### Calculated mean nearest-neighbour distance and density for crystals that contain tellurium

Using UPET with PET-OMat-S+D3(BJ), we computed the mean nearest-neighbour distance and density of 9 crystals that contain tellurium. The table summarizes the results. No calculation is needed for the mean atomic mass, which the formula fixes.

| crystal | mean nearest-neighbour distance (Å) | mean atomic mass (u) | density (g/cm³) |
|---|---|---|---|
| Zn10TeSe3S6 (P1) | 2.3645 | 61 | 4.752 |
| TaCu3Te3Se (R3m) | 2.4883 | 104 | 7.265 |
| GaAgTeSe (I2_12_12_1) | 2.5464 | 96 | 5.824 |
| ZnCd3Te2Se2 (Cm) | 2.6080 | 102 | 5.673 |
| Cd3Te2Se (Imm2) | 2.7120 | 112 | 5.699 |
| Cd4Te3Se (Pmm2) | 2.7411 | 114 | 5.715 |
| ScBiTeSe2 (R3m) | 2.8224 | 108 | 6.662 |
| HgTe (P6_3mc) | 2.8362 | 164 | 7.747 |
| BiSbTe2Se (R3m) | 3.0210 | 133 | 7.212 |

On the whole, entries whose mean atomic mass is higher also show a larger mean nearest-neighbour distance. TaCu3Te3Se runs against this trend: its mean atomic mass is higher than that of GaAgTeSe (104 u against 96 u), yet its mean nearest-neighbour distance, at 2.4883 Å, is smaller than the 2.5464 Å of GaAgTeSe.